### Computed lattice parameter b and minimum direct gap of selected crystals of space group P1 that contain selenium

This table collects calculated lattice parameter b and minimum direct gap for 12 crystals of space group P1 that contain selenium. All values come from PBEsol calculations carried out in GPAW.

```
crystal	b (Å)	minimum direct gap (eV)
Cs4H4Se3SO16	8.3029	3.8
Na6AsPSe4S4	7.1236	1.0
Ga2TeSe2	6.8342	1.1
Ge6TeSe3S2	6.8053	0.2
Zr3HfSe8	6.3748	0.6
GeSeS	6.1961	1.9
SiSeS	6.0120	2.6
GeSnSeS3	5.7867	1.7
GePbSeS3	5.7056	0.7
SiGeSeS3	5.6824	2.1
ZrZnCu2Se3S	5.6086	1.2
ZnCu2SiSe3S	5.4563	0.8
```

The lattice parameter b ranges from 5.4563 Å for ZnCu2SiSe3S to 8.3029 Å for Cs4H4Se3SO16. Across the table, the lattice parameter b does not follow the minimum direct gap in any evident way. Crystals that contain silicon, 3 in number, show a mean lattice parameter b of 5.7169 Å, compared with 6.5264 Å for the rest.